Calculated volume per atom, minimum optical phonon frequency, basal-plane phonon-limited resistivity at 300 K and electron mean free path at 300 K for crystals that contain carbon

So what we're looking at is volume per atom, minimum optical phonon frequency, basal-plane phonon-limited resistivity at 300 K and electron mean free path at 300 K for 19 crystals that contain carbon, all calculated with PBEsol in the unnamed code.

| crystal | volume per atom (Å³) | min. optical phonon at Γ (cm⁻¹) | basal-plane phonon-limited resistivity at 300 K (μΩ cm) | electron mean free path at 300 K (nm) |
|---|---|---|---|---|
| Ti2VC3 (I4/mmm) | 9.5 | 258.6 | 34.1 | 4.6 |
| Ti2NbCN2 (I4/mmm) | 9.9 | 208.5 | 14.6 | 5.0 |
| ZrAlC2 (R-3m) | 11.3 | 191.3 | 18.2 | 4.6 |
| HfTi2C3 (I4/mmm) | 10.7 | 179.9 | 21.6 | 18.9 |
| TiTaNb2C4 (I-4m2) | 10.7 | 163.3 | 16.5 | 5.0 |
| Zr2HfCN2 (I4/mmm) | 12.0 | 158.9 | 11.6 | 8.5 |
| TiTa2NbC4 (I-4m2) | 10.7 | 154.6 | 16.1 | 5.2 |
| ZrTaC2 (R-3m) | 11.7 | 153.1 | 16.1 | 7.0 |
| HfTa2C3 (I4/mmm) | 11.3 | 139.4 | 20.1 | 5.3 |
| Hf4CN3 (I4/mmm) | 11.6 | 115.9 | 10.5 | 8.1 |
| ZrHf2CN2 (P3m1) | 11.9 | 103.8 | 12.8 | 7.2 |
| ZrHf2C2N (P-3m1) | 12.2 | 103.0 | 9.1 | 15.5 |
| Nb5C2N3 (P-6m2) | 10.9 | 100.2 | 13.4 | 7.4 |
| Nb4VC2N3 (P-6m2) | 10.5 | 98.6 | 25.6 | 4.4 |
| Nb4Al2CN (P-3m1) | 14.1 | 84.0 | 21.3 | 6.3 |
| Ti4AlInC2 (P-6m2) | 14.1 | 82.5 | 8.5 | 17.3 |
| Nb3Al2WC2 (P3m1) | 14.0 | 77.2 | 12.7 | 8.7 |
| Ti2InC (P6_3/mmc) | 14.7 | 67.5 | 8.6 | 18.6 |
| ZrTaAlC (P-6m2) | 15.4 | 65.7 | 30.9 | 6.2 |

For minimum optical phonon frequency, the two ends are Ti2VC3 at 258.6 cm⁻¹ and ZrTaAlC at 65.7 cm⁻¹. There's a tendency here in the other direction. Where the volume per atom is larger, the minimum optical phonon frequency is usually lower. Against the trend, Zr2HfCN2 has a larger volume per atom than Nb4VC2N3, 12.0 Å³ against 10.5 Å³, and a minimum optical phonon frequency that is higher, 158.9 cm⁻¹ against 98.6 cm⁻¹. If you look at HfTi2C3 and Nb5C2N3, the volume per atom is close, 10.7 Å³ versus 10.9 Å³, but the minimum optical phonon frequency is 179.9 cm⁻¹ versus 100.2 cm⁻¹, which is a clear difference.

It is worth keeping in mind that some of these crystals exist only on paper. The calculations say nothing about whether each one can actually be made.